# Crystals of space group P-6m2: volume per atom and elastic constant C33

Here we compare 14 crystals of space group P-6m2. For each one the table gives the volume per atom and elastic constant C33. The values come from MACE-MPA-0 calculations in MACE.

| crystal | volume per atom (Å³) | C33 (GPa) |
|---|---|---|
| Ti12TlSnPb2 | 18.406 | 189.21 |
| VMoAs2 | 15.921 | 231.27 |
| TaNb3N4 | 10.855 | 561.17 |
| AgSn3 | 25.271 | 59.88 |
| ZnGa2GeO6 | 11.360 | 69.94 |
| WMo3N4 | 9.929 | 870.77 |
| HfTiWC | 15.005 | 287.69 |
| InCu4Ag | 14.878 | 220.30 |
| MnBC | 8.097 | 419.05 |
| Ta6AlSiC4 | 12.933 | 385.33 |
| Mg2Cd2AgAu | 20.032 | 96.49 |
| Zr2HfNbN4 | 11.642 | 534.73 |
| CdCu2Sn | 19.233 | 111.05 |
| AlCo2Cu | 11.739 | 288.36 |

As a rule, a higher elastic constant C33 comes with a smaller volume per atom. The rule is a tendency, not a law. An exception is VMoAs2 against ZnGa2GeO6: VMoAs2 has the higher elastic constant C33 of the two (231.27 GPa against 69.94 GPa), yet its volume per atom of 15.921 Å³ is larger than that of ZnGa2GeO6 (11.360 Å³).

Group the crystals. Those that contain nitrogen (3 of them) average 655.56 GPa in elastic constant C33. The remaining ones average 214.42 GPa. The elastic constant C33 of WMo3N4 is 870.77 GPa. This is the highest value here. The lowest value belongs to AgSn3, at 59.88 GPa.